## A survey of films with (001) faces that contain copper by calculated density of states near the Fermi level and work function

Listed below are 11 films with (001) faces that contain copper, each with its density of states near the Fermi level and work function as calculated with PBE in GPAW. The crystal structures had been relaxed with PBEsol before these calculations.

```
crystal           crystal structure                     film  DOS within 0.2 eV of the Fermi level (states/eV per atom)  work function (eV)
AlCu3Sn(001)                      –   8 Å, Sn at the surface                                                       0.30                4.30
Mg2Al3CdCu2(001)                  –  14 Å, Cd at the surface                                                       0.40                4.02
AlInCu3(001)                      –   8 Å, In at the surface                                                       0.42                4.18
Cu4BiAs3S4(001)                   –  11 Å, Bi at the surface                                                       0.38                4.23
CuAsS(001)                        –  11 Å, As at the surface                                                       0.42                4.80
Al2Cu3(001)                    C2/m                    8.5 Å                                                       0.32                4.24
Mg2TiAl3Cu2(001)                  –  14 Å, Ti at the surface                                                       0.53                2.99
CoCu(001)                      Pmmn                    5.0 Å                                                       1.05                3.84
MgAl2Cu(001)                      –  14 Å, Al at the surface                                                       0.36                4.26
ZnAlCu3(001)                      –   8 Å, Zn at the surface                                                       0.36                4.19
Mg2Al3Cu2Ge(001)                  –  14 Å, Ge at the surface                                                       0.30                4.52
```

The work function ranges from 2.99 eV for Mg2TiAl3Cu2(001) to 4.80 eV for CuAsS(001). Broadly, the work function and the density of states near the Fermi level move in opposite directions, with some exceptions. Against this tendency, CuAsS(001) has a larger work function than Al2Cu3(001) (4.80 eV against 4.24 eV) but a higher density of states near the Fermi level (0.42 states/eV per atom against 0.32 states/eV per atom).